We report here the minimum direct gap, density and mean nearest-neighbour distance of 15 crystals of three elements. Each value comes from an r2SCAN+rVV10 calculation run in the unnamed plane-wave code.

```
crystal,structure,minimum direct gap (eV),density (g/cm³),mean nearest-neighbour distance (Å)
OsAsS,P2_1/c,1.6,10.110,2.3429
WMoTe4,C2/m,1.1,8.511,2.7210
Lu2Ge2O5,P-3m1,1.0,7.625,2.2570
TiFe2Si,Heusler,0.8,6.974,2.4391
InTlS2,I4/mcm,1.1,6.291,2.7044
Zr3TiO8,I4/mmm,2.2,5.931,2.1402
ZnSn3O4,P4mm,1.9,5.916,2.1271
Pt2Sn3S10,C2/m,1.8,5.391,2.4679
MgZn2Te3,P3m1,1.9,4.996,2.6570
Ga3As2P,I-4m2,1.4,4.983,2.4050
CrMoS4,P-6m2,0.7,4.451,2.3450
CaCrO4,I4_1/amd,2.6,3.215,1.7589
MgMn2O8,P-3m1,1.9,3.040,1.6298
H8C16O3,P2_12_12_1,3.1,1.570,1.1964
Li2HN,R3m,3.2,1.473,1.4539
```

When the crystals are compared pairwise, the one with the larger minimum direct gap mostly has the smaller mean nearest-neighbour distance. Against this trend, MgZn2Te3 has a larger minimum direct gap than Lu2Ge2O5 (1.9 eV versus 1.0 eV), and still the mean nearest-neighbour distance of MgZn2Te3 is larger: 2.6570 Å against 2.2570 Å. The minimum direct gap ranges from 0.7 eV for CrMoS4 to 3.2 eV for Li2HN.